The isotopically pure lattice thermal conductivity at 300 K and maximum zone-centre phonon frequency without LO shift of 11 crystals that contain oxygen were computed in the unnamed code at the r2SCAN level and are listed here. No calculation enters the mean atomic mass, which the formula alone fixes.

| crystal | structure | mean atomic mass (u) | lattice thermal conductivity at 300 K, single isotopes (W/(m K)) | max. phonon at Γ, no LO shift (cm⁻¹) |
|---|---|---|---|---|
| HgO | P3_221 | 108 | 1.5 | 596.83 |
| NaIO3 | P6_3 | 40 | 1.7 | 824.15 |
| NaAlO2 | P4_12_12 | 20 | 5.1 | 879.60 |
| InPO4 | I4_1/amd | 35 | 7.8 | 1055.24 |
| ZrO2 | Pca2_1 | 41 | 8.9 | 723.89 |
| HfO2 | Pca2_1 | 70 | 11.3 | 741.72 |
| YPO4 | I4_1/amd | 31 | 17.2 | 1057.74 |
| ScPO4 | I4_1/amd | 23 | 17.3 | 1081.38 |
| Al2O3 | R-3c | 20 | 36.0 | 758.24 |
| Al2O3 | C2/m | 20 | 38.1 | 843.45 |
| CO2 | P4_12_12 | 15 | 50.2 | 1264.98 |

Where the mean atomic mass is higher, the maximum zone-centre phonon frequency without LO shift is usually lower. Compare InPO4 with Al2O3 (R-3c): the mean atomic mass is 35 u against 20 u, while the maximum zone-centre phonon frequency without LO shift is 1055.24 cm⁻¹ against 758.24 cm⁻¹, so InPO4 has the higher maximum zone-centre phonon frequency without LO shift despite the higher mean atomic mass. Of the crystals listed, 3 contain phosphorus. Their mean maximum zone-centre phonon frequency without LO shift is 1064.79 cm⁻¹, while that of the others is 829.11 cm⁻¹. CO2 has the highest maximum zone-centre phonon frequency without LO shift, 1264.98 cm⁻¹, while HgO has the lowest, 596.83 cm⁻¹.